This screening covers 14 crystals that contain magnesium. For each crystal, the volume per atom and Young's modulus were computed at the PBE+D3(BJ) level using Quantum ESPRESSO.

\begin{tabular}{lrr}
\hline
crystal & volume per atom (Å³) & Young's modulus (GPa) \\
\hline
MgI2 (CdI2 type) & 33.5 & 26.60 \\
MgCd2Cl6 (P-31m) & 24.1 & 26.71 \\
MgCdCl4 (P2/m) & 23.8 & 27.55 \\
Mg2CdCl6 (P-31m) & 23.2 & 28.82 \\
MgBr2 (CdI2 type) & 26.4 & 28.96 \\
MgCl2 (CdI2 type) & 22.1 & 31.55 \\
MgCl2 (R-3m) & 22.2 & 31.69 \\
MgZnCl4 (P2/m) & 21.7 & 31.74 \\
MgB2F8 (P-3m1) & 12.2 & 46.45 \\
CaMgH4O4 (C2/m) & 9.3 & 73.40 \\
Na2MgF4 (I4/mmm) & 12.7 & 82.89 \\
MgO (P6\_3/mmc) & 11.1 & 160.69 \\
Li2MgO2 (P-3m1) & 8.3 & 220.95 \\
MgO (rock salt) & 9.3 & 305.16 \\
\hline
\end{tabular}

Of all crystals listed, MgI2 has the largest volume per atom (33.5 Å³). Li2MgO2 has the smallest volume per atom (8.3 Å³). The volume per atom generally decreases with increasing Young's modulus. This holds for most, though not necessarily all, of the crystals. MgBr2 and MgCdCl4 run against this trend. MgBr2 has the higher Young's modulus (28.96 GPa against 27.55 GPa). Yet its volume per atom is larger, at 26.4 Å³ against 23.8 Å³. Splitting the table helps here. The 4 crystals that contain oxygen average 9.5 Å³ in volume per atom, and the rest average 22.2 Å³. The volume per atom grows steadily along MgCl2 (CdI2 type) 22.1 Å³, MgBr2 26.4 Å³, MgI2 33.5 Å³. Only one element changes, moving down a single group.